## Substitution energy and change in volume per atom of arsenic-doped crystals

The table lists substitution energy and change in volume per atom for 9 arsenic-doped crystals, all calculated with optB88-vdW in CP2K.

```
crystal      crystal structure                                                                 defect  substitution energy (eV)  change in volume (%)
WTe2                  P6_3/mmc                                             As-doped, cell of 24 atoms                     0.560                -1.773
Sb2TeSe2                   R3m                                             As-doped, cell of 35 atoms                     1.155                -0.660
W3MoTe4Se4                  Pm                                             As-doped, cell of 24 atoms                     0.497                -3.373
TaMoS4                   P-6m2                                             As-doped, cell of 24 atoms                     2.102                 0.544
Sr2Ca2BiSbO               I4mm                                             As-doped, cell of 35 atoms                    -0.690                -1.620
HfTeS                     P3m1                                             As-doped, cell of 27 atoms                     1.921                 0.375
WTeS                     P-3m1  As-doped, −2.25% biaxial strain in the (0001) plane, cell of 24 atoms                    -0.289                -1.523
Bi2Te3                    R-3m                                             As-doped, cell of 35 atoms                     1.059                -1.710
WMoTeSe3                    Cm                                             As-doped, cell of 24 atoms                     1.378                -0.591
```

As-doped TaMoS4 has the largest change in volume per atom, at 0.544 %. As-doped W3MoTe4Se4 has the smallest, at -3.373 %. Most crystals with a higher substitution energy have a larger change in volume per atom too, but the trend is not strict. Against the trend, As-doped WTe2 has a change in volume per atom of -1.773 %, smaller than the -1.620 % of As-doped Sr2Ca2BiSbO, even though its substitution energy of 0.560 eV is higher than the -0.690 eV of As-doped Sr2Ca2BiSbO. For the 3 entries that contain sulfur, the mean change in volume per atom comes to -0.201 %, against -1.621 % for the others.

The defect energies are for neutral defects, with atoms exchanged with the pure elements.